### Computed band gap, ionisation energy and electron affinity across films that contain nitrogen

The table below lists band gap, ionisation energy and electron affinity for 8 films that contain nitrogen, all calculated at the LDA level with CP2K 2026.2. Before these calculations, all structures were relaxed with r2SCAN.

| crystal | crystal structure | film | band gap (eV) | ionisation energy (eV) | electron affinity (eV) |
|---|---|---|---|---|---|
| KCSN(010) | Pbcm | 16.4 Å | 4.068 | 6.0 | 1.96 |
| GaB2N3(100) | Imm2 | 8.2 Å | 2.064 | 6.1 | 4.08 |
| AlN(110) | zinc blende | 4.6 Å | 1.608 | 5.3 | 3.68 |
| Al2GaInN4(010) | Cm | 8.1 Å | 1.485 | 5.8 | 4.27 |
| Sc4AlInN6(010) | C2/m | 9.4 Å | 1.018 | 3.9 | 2.92 |
| ZnGeN2(11-20) | R3m | 8.0 Å | 0.428 | 5.7 | 5.32 |
| In5AsP3N(010) | Imm2 | 8.2 Å | 0.263 | 5.1 | 4.82 |
| GaInAsN(11-20) | R3m | 5.4 Å | 0.177 | 4.9 | 4.68 |

For ionisation energy, the range runs from 3.9 eV for Sc4AlInN6(010) up to 6.1 eV for GaB2N3(100). As a rule, a higher ionisation energy goes along with a larger band gap in this table. Against this trend, In5AsP3N(010) has a higher ionisation energy than Sc4AlInN6(010) (5.1 eV and 3.9 eV), but its band gap of 0.263 eV is smaller than the 1.018 eV of Sc4AlInN6(010).